**Crystals that contain indium: maximum zone-centre phonon frequency without LO shift and volume per atom**

I calculated the maximum zone-centre phonon frequency without LO shift and volume per atom of 14 crystals that contain indium with PBEsol in SIESTA, and the table below lists the results. The mean atomic mass is determined by the formula and is not a computed result.

| crystal | structure | max. phonon at Γ, no LO shift (cm⁻¹) | volume per atom (Å³) | mean atomic mass (u) |
|---|---|---|---|---|
| Li2InSn | Heusler | 320.1 | 19.2 | 61.9 |
| ZnAlInO4 | R3m | 686.3 | 11.9 | 38.7 |
| Sc2InCuO4 | P-6m2 | 710.6 | 13.4 | 41.5 |
| LiIn2Bi | Heusler | 166.5 | 26.6 | 111.4 |
| In5As2N3 | I-4m2 | 465.5 | 20.3 | 76.6 |
| CsRbInAgF6 | F-43m | 497.2 | 17.7 | 55.5 |
| InAlN2 | P4/mmm | 630.4 | 10.9 | 42.5 |
| LiInSn | half-Heusler | 247.5 | 25.3 | 80.2 |
| KInH2O2 | C2 | 3348.3 | 13.6 | 31.3 |
| In5Sb3As2 | I-4m2 | 206.9 | 32.5 | 108.9 |
| InP | zinc blende | 300.2 | 25.9 | 72.9 |
| InAg | WC type | 167.6 | 20.0 | 111.3 |
| ScInO3 | R32 | 604.1 | 12.3 | 41.6 |
| GaIn3AsN3 | P3m1 | 525.9 | 17.4 | 66.4 |

I see the mean atomic mass and the maximum zone-centre phonon frequency without LO shift moving in opposite directions in most cases: a crystal with a higher mean atomic mass usually has a lower maximum zone-centre phonon frequency without LO shift. Compare Sc2InCuO4 with ZnAlInO4: the first has the higher mean atomic mass (41.5 u against 38.7 u) and still the higher maximum zone-centre phonon frequency without LO shift (710.6 cm⁻¹ against 686.3 cm⁻¹). The highest maximum zone-centre phonon frequency without LO shift here belongs to KInH2O2, at 3348.3 cm⁻¹. At the other end is LiIn2Bi, with 166.5 cm⁻¹. Mean maximum zone-centre phonon frequency without LO shift: 1337.3 cm⁻¹ over the 4 crystals that contain oxygen, 352.8 cm⁻¹ over the rest.